This table holds calculated minimum direct gap and effective hole mass for 8 crystals that contain yttrium. The method is mBJ, and the program is VASP. The geometries come from an earlier relaxation with PBEsol, not from the method used for the values.

\begin{tabular}{lrr}
\hline
crystal & minimum direct gap (eV) & hole mass (mₑ) \\
\hline
LaYO3 (P-3m1) & 5.1 & 9.033 \\
YTaSi2O8 (I-4m2) & 4.9 & 3.193 \\
LuY5Ta2O14 (C2/m) & 4.6 & 2.857 \\
KYHf2O6 (Amm2) & 6.0 & 1.971 \\
YSc2Ga2N5 (R-3m) & 2.5 & 0.830 \\
YAlN2 (Pmmn) & 1.9 & 0.511 \\
YScAlN3 (Imm2) & 2.0 & 0.493 \\
YSc2AlN4 (I4/mmm) & 1.3 & 0.452 \\
\hline
\end{tabular}

Crystals with a larger minimum direct gap mostly have a larger effective hole mass too. YTaSi2O8 and KYHf2O6 are one counterexample. The minimum direct gap of KYHf2O6 (6.0 eV) is larger than that of YTaSi2O8 (4.9 eV), but the effective hole mass of KYHf2O6 (1.971 mₑ) is smaller than that of YTaSi2O8 (3.193 mₑ). If we group by whether the crystals contain oxygen, the 4 that do average 5.2 eV in minimum direct gap, and the others 1.9 eV. The minimum direct gap ranges from 1.3 eV for YSc2AlN4 up to 6.0 eV for KYHf2O6.